The density of states near the Fermi level and mean nearest-neighbour distance shown below were not measured but calculated, with r2SCAN in VASP, for 9 films with (101) faces.

| crystal | crystal structure | film | DOS within 0.2 eV of the Fermi level (states/eV per atom) | mean nearest-neighbour distance (Å) |
|---|---|---|---|---|
| TiSb2(101) | I4/mcm | 10.8 Å | 0.554 | 2.8119 |
| Zr2Ir(101) | I4/mcm | 8.5 Å | 0.973 | 2.6641 |
| Zr2Rh(101) | I4/mcm | 8.4 Å | 1.159 | 2.6569 |
| BaRh2As2(101) | I4/mmm | 3.8 Å | 1.080 | 2.5566 |
| BaCu2As2(101) | I4/mmm | 3.9 Å | 0.333 | 2.5322 |
| KNi2Se2(101) | I4/mmm | 11.1 Å | 1.048 | 2.4926 |
| NiMo2(101) | I4/mcm | 5.5 Å | 1.004 | 2.4301 |
| TiNiSi4(101) | P4/mmm | 6.3 Å | 0.345 | 2.3532 |
| W2B(101) | I4/mcm | 3.6 Å | 0.680 | 2.1806 |

Reading down the column, we find that the mean nearest-neighbour distance is largest for TiSb2(101), at 2.8119 Å, and smallest for W2B(101), at 2.1806 Å. For these crystals, the density of states near the Fermi level varies without any clear link to the mean nearest-neighbour distance. Two crystals can be alike in one property and quite different in another. BaRh2As2(101) and BaCu2As2(101) have nearly the same mean nearest-neighbour distance, 2.5566 Å and 2.5322 Å, but their density of states near the Fermi level differs clearly, at 1.080 states/eV per atom and 0.333 states/eV per atom.